This table reports calculated band gap, formation energy, density and mean nearest-neighbour distance for 12 crystals that contain scandium. The calculations were made with PBE in CP2K.

| crystal | structure | band gap (eV) | formation energy (eV/atom) | density (g/cm³) | mean nearest-neighbour distance (Å) |
|---|---|---|---|---|---|
| ScTaZnPt | P4mm | 0.00 | -0.451 | 11.6 | 2.80 |
| ScVMo2 | P2/m | 0.00 | 0.125 | 7.4 | 2.68 |
| BaSc2HfO6 | R32 | 2.87 | -3.208 | 6.1 | 2.06 |
| LaLuYScO6 | R3 | 4.02 | -3.425 | 5.6 | 2.18 |
| Sc4ZnPb | P-6m2 | 0.00 | -0.277 | 5.5 | 2.94 |
| ScGe2Sb3Te4Se4 | C222 | 0.00 | -0.285 | 5.5 | 2.87 |
| ScAl2Sb3 | P-6m2 | 0.00 | -0.222 | 5.2 | 2.89 |
| Sc4InN5 | Immm | 0.60 | -1.512 | 5.1 | 2.24 |
| Sc2ZrAs2Se2 | Pmmm | 0.00 | -1.269 | 5.1 | 2.71 |
| LaSc2FeO6 | R3 | 1.36 | -2.862 | 5.0 | 2.08 |
| ScBS3 | R-3c | 1.31 | -1.109 | 2.6 | 1.98 |
| ScPS4 | I-4 | 1.46 | -0.810 | 2.3 | 2.14 |

A larger band gap usually goes with a smaller mean nearest-neighbour distance in this table. Compared with ScBS3, LaLuYScO6 has a larger band gap, 4.02 eV against 1.31 eV. Its mean nearest-neighbour distance, however, is larger: 2.18 Å for LaLuYScO6 and 1.98 Å for ScBS3. Sc4ZnPb has the largest mean nearest-neighbour distance in the table, at 2.94 Å, while ScBS3 has the smallest, at 1.98 Å.